Calculated maximum zone-centre phonon frequency without LO shift, volume per atom, band gap and minimum optical phonon frequency of crystals that contain indium

For 11 crystals that contain indium, the maximum zone-centre phonon frequency without LO shift, volume per atom, band gap and minimum optical phonon frequency were calculated in VASP at the r2SCAN level and are listed in the table.

```
crystal            max. phonon at Γ, no LO shift (cm⁻¹)  volume per atom (Å³)  band gap (eV)  min. optical phonon at Γ (cm⁻¹)
ScAl2InN4 (P2/m)                                  680.0                 10.14           2.26                           156.12
AlIn3N4 (Cmmm)                                    630.7                 11.63           0.96                           104.49
ScInN2 (R3m)                                      595.0                 15.07           1.60                           110.23
GaIn5As2N4 (P31m)                                 583.8                 18.44           0.00                            60.78
In2O (Pn-3m)                                      326.3                 21.25           0.00                           -84.86
Lu3InC (Pm-3m)                                    402.2                 21.66           0.00                            92.83
In3BAs2P2 (Pmm2)                                  584.7                 22.88           0.30                            37.07
InBSbAs (R3m)                                     603.7                 23.24           0.26                            57.02
AlIn3SbP3 (Amm2)                                  409.9                 26.52           0.67                            52.14
GaIn2SbAs2 (P3m1)                                 243.7                 28.62           0.00                            34.55
In2SbAs (R3m)                                     204.2                 31.85           0.00                            38.07
```

Averaged over the 4 crystals that contain nitrogen, the band gap is 1.21 eV. For the rest it is 0.18 eV. The maximum zone-centre phonon frequency without LO shift mostly follows the band gap. A crystal whose band gap is larger usually also has a higher maximum zone-centre phonon frequency without LO shift. AlIn3SbP3 goes against this tendency. Its band gap is larger than that of InBSbAs (0.67 eV against 0.26 eV), yet its maximum zone-centre phonon frequency without LO shift is lower (409.9 cm⁻¹ against 603.7 cm⁻¹).

The table lists imaginary phonon frequencies as negative numbers. Where one appears, the structure is not stable in this form.